### Calculated maximum atomic spin moment and maximum gap near the Fermi level of point defects in crystals that contain nitrogen

For 6 point defects in crystals that contain nitrogen, I computed the maximum atomic spin moment and maximum gap near the Fermi level with GPAW at the MS2 level, and the results are collected in the following table. Before these calculations, I relaxed the crystal structures with PBEsol.

```
crystal,crystal structure,defect,max. spin moment of an atom (μB),max. gap near the Fermi level (eV)
GaAlN2,C222,"N interstitial, −1.5% biaxial strain in the (110) plane, cell of 33 atoms",0.17,1.136
Si3Ge3N8,R3,"N vacancy (next to 3 Ge), cell of 27 atoms",0.08,1.585
Ge3N4,Fd-3m,16.7% In,0.08,1.418
AlGa2N3,Cm,"Ga vacancy (site 4 of 4), cell of 23 atoms",0.26,0.899
Al2GaInN4,Pm,"N vacancy (site 3 of 4), cell of 31 atoms",0.14,2.272
Ga5InN6,R3,"Ni-doped, cell of 24 atoms",1.81,0.662
```

Of the crystals in the table, the N vacancy in Al2GaInN4 has the largest maximum gap near the Fermi level (2.272 eV) and Ni-doped Ga5InN6 the smallest (0.662 eV). A larger maximum gap near the Fermi level usually goes with a smaller maximum atomic spin moment in this table. The N vacancy in Al2GaInN4 does not fit this tendency: its maximum gap near the Fermi level is larger than that of Ge3N4 with 16.7% In (2.272 eV against 1.418 eV), yet its maximum atomic spin moment is larger (0.14 μB against 0.08 μB).